For 7 crystals that contain oxygen, net spin moment per atom and band gap were computed. The method was PBE0, and the program was VASP. The table shows the results. The crystal structures were relaxed beforehand with PBEsol, a different method. The column for mean atomic mass is not a result of the calculations. It is taken from the formula.

```
crystal,net moment per atom (μB),band gap (eV),mean atomic mass (u)
NaV2O5 (Pmmn),0.1,1.9,25.61
CaMgMnO4 (I4mm),0.0,3.2,26.19
SmB3O6 (C2/c),0.5,4.8,27.88
CsVMo2O8 (P-3m1),0.2,0.0,41.98
Mn3Hg2O8 (C2/m),0.7,3.4,53.38
DyTaO4 (P2/c),0.8,6.3,67.91
Gd2O3 (P-3m1),2.8,6.3,72.50
```

A larger net spin moment per atom mostly goes with a larger band gap. CsVMo2O8 does not follow this. Its net spin moment per atom is larger than that of CaMgMnO4, 0.2 μB against 0.0 μB. Yet its band gap is smaller: 0.0 eV against 3.2 eV.